The formation energy and density of states near the Fermi level of 9 crystals that contain cadmium appear in the table that follows. They come from calculations with PBEsol, carried out in GPAW 26.7.0. The mean atomic mass is not a result of the calculations. It follows directly from the chemical formula.

```
crystal   structure  formation energy (eV/atom)  mean atomic mass (u)  DOS within 0.2 eV of the Fermi level (states/eV per atom)
Cd3SnSe4       Cmmm                       −0.47                    96                                                      0.157
CdAu      CsCl type                       −0.20                   155                                                      0.248
ZrCd2        I4/mmm                       −0.16                   105                                                      0.632
In8CdPt        C222                       −0.10                   123                                                      0.441
CdSnAs2         R3m                       −0.04                    95                                                      0.186
Cd3AsP        P-6m2                        0.03                    89                                                      0.097
CdCu3          Pmmm                        0.04                    76                                                      0.299
CrCd2Ge2       Imm2                        0.38                    84                                                      0.393
CdSiSeC        P3m1                        0.56                    58                                                      0.323
```

Crystals with a higher formation energy tend, on the whole, to have a lower mean atomic mass. Compare In8CdPt with Cd3SnSe4: In8CdPt has the higher formation energy, −0.10 eV/atom as against −0.47 eV/atom, and yet its mean atomic mass (123 u) is higher than that of Cd3SnSe4 (96 u). At one end of the range of formation energies stands CdSiSeC, with 0.56 eV/atom. At the other end is Cd3SnSe4, with −0.47 eV/atom.